**Table of Fermi velocity and density of states near the Fermi level for elemental crystals**

The table lists Fermi velocity and density of states near the Fermi level for 6 elemental crystals. I calculated every value with rSCAN, running Quantum ESPRESSO 7.5. Before these calculations, I relaxed the structures with PBE.

| crystal | mean Fermi velocity (×10⁵ m/s) | DOS within 0.2 eV of the Fermi level (states/eV per atom) |
|---|---|---|
| Ru (bcc) | 3.83 | 1.9 |
| Ni (fcc) | 3.19 | 1.4 |
| Mo (bcc) | 8.22 | 0.6 |
| Mg (bcc) | 11.66 | 0.4 |
| Cu (hcp) | 10.29 | 0.3 |
| Ag (bcc) | 14.58 | 0.3 |

Crystals with a higher Fermi velocity mostly have a lower density of states near the Fermi level, though not in every case. Ru doesn't follow this. Its Fermi velocity is higher than that of Ni (3.83 ×10⁵ m/s against 3.19 ×10⁵ m/s), yet its density of states near the Fermi level, 1.9 states/eV per atom, is higher than the 1.4 states/eV per atom of Ni.